# Films that contain chromium: maximum atomic spin moment and mean nearest-neighbour distance

The table below gives the maximum atomic spin moment and mean nearest-neighbour distance of 11 films that contain chromium, calculated with PBE in Quantum ESPRESSO.

| crystal | crystal structure | film | max. spin moment of an atom (μB) | mean nearest-neighbour distance (Å) |
|---|---|---|---|---|
| CrTe(001) | rock salt | 17.2 Å | 3.801 | 2.8251 |
| TiCrSe2(10-10) | P-3m1 | 9.5 Å | 3.434 | 2.5491 |
| CrSb(10-10) | NiAs type | 3.5 Å | 3.158 | 2.6876 |
| Cr3Se4(110) | C2/m | 7.0 Å | 3.126 | 2.4619 |
| CrAs(010) | – | 7 Å, As at the surface | 2.799 | 2.4685 |
| Cr3S4(001) | C2/m | 16.2 Å | 2.780 | 2.3188 |
| Ti2CrN3(110) | I4/mmm | 8.4 Å | 2.673 | 2.0130 |
| ZrTiCrN3(010) | Imm2 | 8.8 Å | 2.498 | 2.0886 |
| VCrO4(110) | Cmcm | 4.6 Å | 2.298 | 1.8025 |
| NbCrO4(110) | I4_1md | 4.7 Å | 2.275 | 1.8678 |
| TaCrO4(100) | Cmmm | 6.5 Å | 2.103 | 1.8921 |

In the table, CrTe(001) has the largest maximum atomic spin moment and TaCrO4(100) the smallest maximum atomic spin moment, with values of 3.801 μB and 2.103 μB respectively. Crystals with a larger maximum atomic spin moment tend, on the whole, to have a larger mean nearest-neighbour distance as well. An exception can be seen in VCrO4(110), whose maximum atomic spin moment (2.298 μB) is larger than that of TaCrO4(100) (2.103 μB), while its mean nearest-neighbour distance (1.8025 Å) is smaller than that of TaCrO4(100) (1.8921 Å). The 3 crystals that contain oxygen have a mean maximum atomic spin moment of 2.225 μB, the others one of 3.034 μB.